# Crystals of space group Immm: electronic permittivity, static permittivity and maximum zone-centre phonon frequency without LO shift

For 8 crystals of space group Immm, the electronic permittivity, static permittivity and maximum zone-centre phonon frequency without LO shift were calculated with PBEsol, using Quantum ESPRESSO 7.5. The results are gathered in the table below. The column with the mean atomic mass is not calculated. Its values follow from the formula of each crystal.

<table>
<tr><th>crystal</th><th>electronic relative permittivity</th><th>static relative permittivity</th><th>mean atomic mass (u)</th><th>max. phonon at Γ, no LO shift (cm⁻¹)</th></tr>
<tr><td>Cs3BrCl2</td><td>2.6</td><td>6</td><td>91.59</td><td>112.91</td></tr>
<tr><td>Li2AgCl3</td><td>3.7</td><td>20</td><td>38.02</td><td>278.80</td></tr>
<tr><td>Sc2InN3</td><td>9.5</td><td>44</td><td>41.13</td><td>547.83</td></tr>
<tr><td>Li2PdO2</td><td>5.5</td><td>12</td><td>30.46</td><td>613.48</td></tr>
<tr><td>Hf2SeN2</td><td>8.3</td><td>25</td><td>92.79</td><td>671.76</td></tr>
<tr><td>SiGe3O8</td><td>4.1</td><td>14</td><td>31.16</td><td>847.54</td></tr>
<tr><td>Si2GeSnO8</td><td>4.0</td><td>15</td><td>31.29</td><td>878.96</td></tr>
<tr><td>LiC</td><td>3.4</td><td>6</td><td>9.48</td><td>1885.91</td></tr>
</table>

Of all the crystals listed, Sc2InN3 has the highest electronic permittivity, at 9.5. The lowest electronic permittivity belongs to Cs3BrCl2, at 2.6. If we compare the electronic permittivity with the static permittivity, we see a general tendency for a higher electronic permittivity to come with a higher static permittivity. An exception is Li2PdO2. Its electronic permittivity (5.5) is higher than that of Li2AgCl3 (3.7), while its static permittivity (12) is lower than that of Li2AgCl3 (20).